# A table of density, transverse speed of sound, mean nearest-neighbour distance and bulk modulus for crystals of four elements

Here we present density, transverse speed of sound, mean nearest-neighbour distance and bulk modulus for 18 crystals of four elements, all calculated with PET-MAD-S 1.6 in UPET 0.3.1.

```
crystal             density (g/cm³)  transverse speed of sound (km/s)  mean nearest-neighbour distance (Å)  bulk modulus (GPa)
CsSrBrCl2 (P4mm)              3.174                              1.61                                 3.05               17.25
AlInB2P4 (Amm2)               3.555                              4.35                                 2.14              103.50
TiSi4GeN8 (Pm)                3.633                              4.84                                 1.75              206.88
Zn4CdSeS4 (R3m)               4.531                              2.47                                 2.36               67.57
Tl2SnAs2S6 (P-3)              5.036                              1.71                                 2.46               30.01
Ga4Sb2AsP (P3m1)              5.188                              2.62                                 2.49               58.24
Al2Ga3In3Sb8 (Cm)             5.244                              2.13                                 2.70               45.63
InSbS2O2 (Cmmm)               5.295                              2.77                                 2.19               88.51
V2GaInO8 (P-1)                5.475                              3.47                                 1.81              139.55
GaInCu2Se4 (I-42m)            5.624                              2.08                                 2.44               61.68
TiNbCN (P-6m2)                5.636                              4.05                                 2.08              198.25
TiNbSi2Ge2 (F222)             6.266                              4.13                                 2.58              138.57
Bi4SeS3I4 (Pm)                6.337                              1.08                                 2.82               14.71
ZrHfTi2N4 (P2/m)              8.153                              4.20                                 2.18              231.10
WMoSi2Ge2 (Amm2)              9.416                              4.03                                 2.62              183.85
Hf2NbWO8 (P1)                 9.544                              2.98                                 2.05              215.50
TaRuWC (P-6m2)               14.999                              2.83                                 2.29              279.73
InAuPdPt (Pmm2)              15.054                              1.74                                 2.83              138.92
```

Crystals with a higher bulk modulus tend to have a higher transverse speed of sound as well. An exception appears for TaRuWC and AlInB2P4, where TaRuWC has the higher bulk modulus (279.73 GPa against 103.50 GPa) but a lower transverse speed of sound (2.83 km/s against 4.35 km/s). At the two ends of the transverse speed of sound range sit TiSi4GeN8, with 4.84 km/s, and Bi4SeS3I4, with 1.08 km/s. TiNbSi2Ge2 and InAuPdPt have nearly the same bulk modulus (138.57 GPa and 138.92 GPa) but clearly different transverse speeds of sound (4.13 km/s and 1.74 km/s).